This section reports the mean nearest-neighbour distance, Young's modulus and Debye temperature of 12 crystals that contain titanium. The values were calculated with UPET 0.3.1, using PET-OMAD-S.

```json
[
  {"crystal": "HfTi3N4", "structure": "Pm-3m", "mean nearest-neighbour distance (Å)": 2.147, "Young's modulus (GPa)": 383.43, "elastic Debye temperature (K)": 678.8},
  {"crystal": "Zr2TiN3", "structure": "P2/m", "mean nearest-neighbour distance (Å)": 2.192, "Young's modulus (GPa)": 343.66, "elastic Debye temperature (K)": 662.8},
  {"crystal": "ZrHfTi2N4", "structure": "Cmmm", "mean nearest-neighbour distance (Å)": 2.181, "Young's modulus (GPa)": 381.58, "elastic Debye temperature (K)": 644.8},
  {"crystal": "TiSi", "structure": "Pnma", "mean nearest-neighbour distance (Å)": 2.466, "Young's modulus (GPa)": 237.37, "elastic Debye temperature (K)": 637.6},
  {"crystal": "TiNbAlC", "structure": "P3m1", "mean nearest-neighbour distance (Å)": 2.308, "Young's modulus (GPa)": 255.81, "elastic Debye temperature (K)": 607.9},
  {"crystal": "Zr2TiNbSi8", "structure": "Amm2", "mean nearest-neighbour distance (Å)": 2.527, "Young's modulus (GPa)": 228.06, "elastic Debye temperature (K)": 576.0},
  {"crystal": "TiTa4NbC6", "structure": "Cm", "mean nearest-neighbour distance (Å)": 2.187, "Young's modulus (GPa)": 398.22, "elastic Debye temperature (K)": 541.6},
  {"crystal": "TiWSi2C4", "structure": "P3m1", "mean nearest-neighbour distance (Å)": 1.925, "Young's modulus (GPa)": 202.47, "elastic Debye temperature (K)": 524.0},
  {"crystal": "TiNbAl2Ru4", "structure": "P4/mmm", "mean nearest-neighbour distance (Å)": 2.625, "Young's modulus (GPa)": 285.79, "elastic Debye temperature (K)": 488.1},
  {"crystal": "TiAs", "structure": "NiAs type", "mean nearest-neighbour distance (Å)": 2.577, "Young's modulus (GPa)": 142.64, "elastic Debye temperature (K)": 391.7},
  {"crystal": "Mg2ZrTiS6", "structure": "R3", "mean nearest-neighbour distance (Å)": 2.451, "Young's modulus (GPa)": 80.84, "elastic Debye temperature (K)": 381.5},
  {"crystal": "Ti2AlW", "structure": "P4_2/mmc", "mean nearest-neighbour distance (Å)": 2.501, "Young's modulus (GPa)": 165.08, "elastic Debye temperature (K)": 369.9}
]
```

The Young's moduli range from 80.84 GPa for Mg2ZrTiS6 to 398.22 GPa for TiTa4NbC6. When the crystals are compared in pairs, the one with the higher Young's modulus usually also has the higher Debye temperature.

Compare TiTa4NbC6 and Zr2TiN3: the Young's modulus is higher for TiTa4NbC6 (398.22 GPa against 343.66 GPa), whereas the Debye temperature of TiTa4NbC6 is lower (541.6 K against 662.8 K). This does not follow the tendency. For TiNbAl2Ru4 and Zr2TiNbSi8, the tendency is not followed either. TiNbAl2Ru4 is found to have the higher Young's modulus of the two (285.79 GPa and 228.06 GPa, respectively), whereas the Debye temperature calculated for TiNbAl2Ru4 (488.1 K) is lower than that calculated for Zr2TiNbSi8 (576.0 K). Separating the 3 crystals that contain nitrogen from the others gives mean Young's moduli of 369.56 GPa and 221.81 GPa, respectively.